This table covers density and mean nearest-neighbour distance for 10 crystals of space group P4/mbm. The numbers come from calculations. They were run in GPAW with PBE. The mean atomic mass is known from the formula alone. The calculations do not produce it.

```
crystal,mean atomic mass (u),density (g/cm³),mean nearest-neighbour distance (Å)
GaInTeSe,97.78,5.6,2.701
KBaI3,111.43,3.3,3.507
Y2AgGe2,86.19,6.5,2.761
K2HCl,28.66,1.9,2.893
V2Ga5,64.36,6.9,2.673
Rb2HCl,51.85,2.9,3.062
Li2HCl,12.58,1.5,2.204
Mn2Al5,34.97,3.9,2.620
Na2HCl,20.61,1.8,2.501
Li3Ge2,33.22,3.2,2.633
```

KBaI3 has the largest mean nearest-neighbour distance in the table, at 3.507 Å. Li2HCl has the smallest, at 2.204 Å. There is a trend here. Where the mean atomic mass is higher, the mean nearest-neighbour distance is mostly larger as well.

GaInTeSe and Rb2HCl break this trend. GaInTeSe has the higher mean atomic mass of the two, 97.78 u against 51.85 u. Yet its mean nearest-neighbour distance is smaller: 2.701 Å against 3.062 Å. Consider Li2HCl 2.204 Å, Na2HCl 2.501 Å, K2HCl 2.893 Å, Rb2HCl 3.062 Å. One element is replaced by the next in its group. The mean nearest-neighbour distance goes up each time.